Results for mercury-doped crystals: change in volume per atom, maximum gap near the Fermi level and maximum atomic spin moment

This table gives the change in volume per atom, maximum gap near the Fermi level and maximum atomic spin moment of 9 mercury-doped crystals as calculated with r2SCAN in VASP.

\begin{tabular}{lrrrrr}
\hline
crystal & crystal structure & defect & change in volume (\%) & max. gap near the Fermi level (eV) & max. spin moment of an atom (μB) \\
\hline
NaIO2F2 & Cmcm & Hg-doped, cell of 24 atoms & 6.4 & 2.43 & 0.5 \\
MgAlInO4 & Imma & Hg-doped, cell of 28 atoms & 1.2 & 2.04 & 0.2 \\
B6P5N & Cm & Hg-doped, cell of 48 atoms & 3.7 & 1.27 & 0.2 \\
LuAl3O6 & R3 & Hg-doped, cell of 40 atoms & 0.5 & 4.08 & 0.1 \\
YScInN3 & P3m1 & Hg-doped, cell of 24 atoms & 1.0 & 1.27 & 0.1 \\
CaTaAlO5 & C2/c & Hg-doped, cell of 32 atoms & 3.7 & 3.11 & 0.3 \\
NaNO3 & R-3c & Hg-doped, cell of 40 atoms & 3.8 & 1.69 & 0.4 \\
BPO4 & I-4 & Hg-doped, cell of 48 atoms & 5.1 & 4.40 & 0.2 \\
Al2GaInN4 & P-42m & Hg-doped, cell of 32 atoms & 3.1 & 1.32 & 0.1 \\
\hline
\end{tabular}

The change in volume per atom spans from 0.5 % for Hg-doped LuAl3O6 to 6.4 % for Hg-doped NaIO2F2. As a rule, where the maximum atomic spin moment is larger, the change in volume per atom is larger too. Hg-doped CaTaAlO5 and Hg-doped BPO4 go against this tendency: Hg-doped CaTaAlO5 has the larger maximum atomic spin moment (0.3 μB against 0.2 μB), yet its change in volume per atom is smaller, 3.7 % against 5.1 %.